## A table of volume per atom, density and minimum direct gap for crystals that contain lanthanum

The table below lists the volume per atom, density and minimum direct gap of 13 crystals that contain lanthanum, calculated with r2SCAN+D3(BJ) in VASP. These calculations say nothing about whether each crystal can actually be made. Some exist only on paper.

```
crystal                    volume per atom (Å³)  density (g/cm³)  minimum direct gap (eV)
LaI3 (R-3)                                48.15            4.480                     3.47
La2GeI2 (R-3m)                            37.56            5.343                     0.63
Na2La2SbCl5 (I4/mmm)                      33.75            3.064                     0.28
La2GeBr2 (R-3m)                           33.45            5.065                     0.70
Na2La2AsCl5 (I4/mmm)                      31.34            3.051                     0.29
Na2La2NCl5 (I4/mmm)                       27.14            3.151                     0.15
LaAlS3 (cubic perovskite)                 19.92            4.369                     0.93
RbLaO2 (R-3m)                             19.49            5.460                     3.86
LaAgO2 (R-3m)                             19.17            6.036                     3.43
LaN (rock salt)                           18.41            6.895                     0.17
LaCuSeO (P4/nmm)                          17.77            6.950                     1.85
CsLaGe2O6 (P4/mmm)                        11.86            7.185                     0.33
LaAlO3 (cubic perovskite)                 10.73            6.618                     4.15
```

In most cases a crystal with a larger volume per atom than another has a lower density. An exception is LaI3: its volume per atom is larger than that of Na2La2AsCl5 (48.15 Å³ against 31.34 Å³), yet its density is higher (4.480 g/cm³ against 3.051 g/cm³). Why is LaI3 denser than Na2La2AsCl5 when its atoms take up more room? Density is mean atomic mass divided by volume per atom, and the mean atomic mass of LaI3 is 130 u, compared with 58 u for Na2La2AsCl5. That explains it. Start with the extremes: the volume per atom is largest for LaI3, at 48.15 Å³, and smallest for LaAlO3, at 10.73 Å³. A similar volume per atom does not mean a similar density. Na2La2SbCl5 and La2GeBr2 have a volume per atom of 33.75 Å³ and 33.45 Å³, but a density of 3.064 g/cm³ and 5.065 g/cm³.